Computed mean nearest-neighbour distance and elastic constant C11 of crystals that contain cadmium

The table lists 9 crystals that contain cadmium with their mean nearest-neighbour distance and elastic constant C11. All values were calculated with MACE-MPA-0 in MACE 0.3.16.

```
crystal,structure,mean nearest-neighbour distance (Å),C11 (GPa)
Be3CdO4,I-42m,1.75,247.79
ZnAl4CdO8,F-43m,1.95,231.05
MgCd2CoO4,P3m1,2.05,136.92
LaCd2SbO6,R-3,2.11,228.76
MgCdSi2P4,I-4,2.35,125.87
MgAlGa3CdS8,R3m,2.45,132.36
Cd3Se2S,I-4m2,2.64,64.95
CdPbS2,P4/mmm,2.89,85.07
Cd7Sb,P4/mmm,3.18,55.25
```

On the whole, the mean nearest-neighbour distance is smaller where the elastic constant C11 is higher. This is a tendency, not a law. Not every pair follows this. LaCd2SbO6 has an elastic constant C11 of 228.76 GPa, and MgCd2CoO4 one of 136.92 GPa. The mean nearest-neighbour distance of LaCd2SbO6 is larger, however, at 2.11 Å compared with 2.05 Å. On average, the elastic constant C11 is 211.13 GPa for the 4 crystals that contain oxygen, and 92.70 GPa for the rest. Among these crystals, the elastic constant C11 of Be3CdO4 is highest, namely 247.79 GPa. That of Cd7Sb is lowest, namely 55.25 GPa.